### Defect formation energy, maximum gap near the Fermi level and maximum shift of a host atom across point defects in crystals that contain tin

Below you'll find 15 point defects in crystals that contain tin with their defect formation energy, maximum gap near the Fermi level and maximum shift of a host atom. These are calculated values. The method was PBEsol, run in Quantum ESPRESSO.

| crystal | crystal structure | defect | defect formation energy (eV) | max. gap near the Fermi level (eV) | max. shift of a host atom (Å) |
|---|---|---|---|---|---|
| TiSnPb2O6 | I4mm | Sn interstitial, cell of 31 atoms | 7.1 | 0.2 | 0.99 |
| SnPbTeS | R3m | Sn-on-Pb antisite, cell of 28 atoms | 0.2 | 0.3 | 0.06 |
| Sn3N4 | P6_3/m | N interstitial, cell of 29 atoms | 0.7 | 0.4 | 2.66 |
| BaSnO3 | cubic perovskite | Ba vacancy, cell of 34 atoms | 9.1 | 0.8 | 0.14 |
| SnC | wurtzite | O interstitial, cell of 37 atoms | 0.1 | 1.0 | 0.55 |
| Hf2TiSnO8 | Immm | O vacancy (next to 2 Hf and 1 Sn), cell of 23 atoms | 4.7 | 1.0 | 0.51 |
| Sc2SnPbO6 | R3 | Sc vacancy (site 1 of 2), cell of 29 atoms | 9.7 | 1.1 | 0.48 |
| GeSnO4 | Pnc2 | O vacancy (next to 1 Ge and 2 Sn), cell of 23 atoms | 3.8 | 1.4 | 0.39 |
| SrMoSnO6 | P312 | O vacancy, cell of 26 atoms | 3.8 | 1.4 | 0.29 |
| MgZnSn2O6 | R3 | Sn-on-Mg antisite, cell of 40 atoms | 4.8 | 1.5 | 0.21 |
| Sr2SnS4 | Ama2 | Sr vacancy (7-fold site), cell of 27 atoms | 6.1 | 1.5 | 1.51 |
| HfSiSn2O8 | Immm | Li interstitial, cell of 25 atoms | 2.6 | 1.9 | 0.65 |
| SiGeSn2O8 | C2 | Li interstitial, cell of 25 atoms | -2.2 | 2.0 | 0.39 |
| Si5SnC6 | P31m | C-on-Si antisite (site 2 of 2), cell of 36 atoms | 3.2 | 2.2 | 0.23 |
| Sr2HfSnO6 | I4/m | O vacancy (4-fold site), cell of 29 atoms | 4.6 | 2.6 | 0.32 |

The maximum shift of a host atom of the N interstitial in Sn3N4 is the largest here, 2.66 Å. The maximum shift of a host atom of the Sn-on-Pb antisite in SnPbTeS is the smallest, 0.06 Å. Knowing the maximum gap near the Fermi level of a crystal here tells you little about its maximum shift of a host atom.

The defect energies refer to exchange of atoms with the pure elements. The defects themselves are neutral.